We calculated the band gaps of 9 crystals of three elements with LDA, using GPAW 26.7.0 with local orbitals, and collect the results here. The crystal structures were relaxed beforehand with rVV10. The column with the mean atomic mass needs no calculation, since it follows from the formula.

| crystal | structure | band gap (eV) | mean atomic mass (u) |
|---|---|---|---|
| W4Te7Se | P3m1 | 0.50 | 142.3 |
| ZrSn3Te8 | P-3m1 | 0.00 | 122.3 |
| Mo4Te7Se | P3m1 | 0.35 | 113.0 |
| Zr4Te7Se | P3m1 | 0.00 | 111.4 |
| Ga2Ge2Te5 | P-3m1 | 0.00 | 102.5 |
| ZrSn3Se8 | P-3m1 | 0.19 | 89.9 |
| Ge4Se3S | Pm | 0.95 | 69.9 |
| TiTeS | Cm | 0.00 | 69.2 |
| ZrSn3S8 | P-3m1 | 0.74 | 58.7 |

Along ZrSn3S8 0.74 eV, ZrSn3Se8 0.19 eV, ZrSn3Te8 0.00 eV, where one element moves down its group and the rest stays the same, the band gap goes down at every step. Sorting the crystals by mean atomic mass does not put them in any recognizable order of band gap.

Taking only the 6 crystals that contain tellurium, the mean band gap is 0.14 eV. The remaining crystals average 0.63 eV. The crystals Ge4Se3S and TiTeS have nearly the same mean atomic mass, 69.9 u and 69.2 u, but clearly different values of band gap, 0.95 eV and 0.00 eV.